# Calculated outward shift of the neighbours, defect formation energy and maximum shift of a host atom for cadmium vacancies in crystals that contain tellurium

Here we compare 11 cadmium vacancies in crystals that contain tellurium. We calculate their outward shift of the neighbours, defect formation energy and maximum shift of a host atom with PBEsol, using the unnamed code.

| crystal | crystal structure | defect | mean outward shift of neighbours (Å) | defect formation energy (eV) | max. shift of a host atom (Å) |
|---|---|---|---|---|---|
| Zn5Cd5Te8S2 | Cm | Cd vacancy (site 4 of 5), cell of 39 atoms | -0.272 | 2.1 | 0.343 |
| MgCdTe2 | P3m1 | Cd vacancy, cell of 35 atoms | -0.254 | 2.8 | 0.306 |
| Cd5TeSe2S2 | I-4m2 | Cd vacancy (next to 4 S), cell of 29 atoms | -0.032 | 3.7 | 0.191 |
| ZnCd5Te5S | P3m1 | Cd vacancy (site 4 of 5), cell of 35 atoms | 0.046 | 2.7 | 0.421 |
| Cd2TeSe | C222 | Cd vacancy, −3.6% biaxial strain in the (110) plane, cell of 31 atoms | -0.315 | 2.4 | 0.436 |
| ZnCd2TeSe2 | Cm | Cd vacancy (site 4 of 4), cell of 35 atoms | -0.253 | 2.7 | 0.316 |
| ZnCd3Te2S2 | Cmm2 | Cd vacancy (site 1 of 2), cell of 31 atoms | -0.326 | 2.3 | 0.703 |
| Cd5TeSeS3 | R3m | Cd vacancy (site 4 of 5), cell of 29 atoms | -0.093 | 3.5 | 0.365 |
| Zn2Cd3TeS4 | I-4m2 | Cd vacancy (next to 4 S), cell of 29 atoms | -0.116 | 3.5 | 0.177 |
| MgZnCd2Te3Se | P1 | Cd vacancy (site 1 of 2), cell of 31 atoms | -0.213 | 2.7 | 0.289 |
| HgCdTe2 | Cm | Cd vacancy (site 1 of 3), cell of 35 atoms | -0.304 | 2.1 | 0.343 |

- The outward shift of the neighbours ranges from -0.326 Å for the Cd vacancy in ZnCd3Te2S2 to 0.046 Å for the Cd vacancy in ZnCd5Te5S.
- Where the outward shift of the neighbours is larger, the defect formation energy tends to be higher too.
- Compare the Cd vacancy in ZnCd5Te5S and the Cd vacancy in Zn2Cd3TeS4. The outward shift of the neighbours of the Cd vacancy in ZnCd5Te5S is larger, 0.046 Å against -0.116 Å, but its defect formation energy is lower: 2.7 eV against 3.5 eV.
- The mean outward shift of the neighbours comes to -0.132 Å for the 6 crystals that contain sulfur, against -0.268 Å for the rest.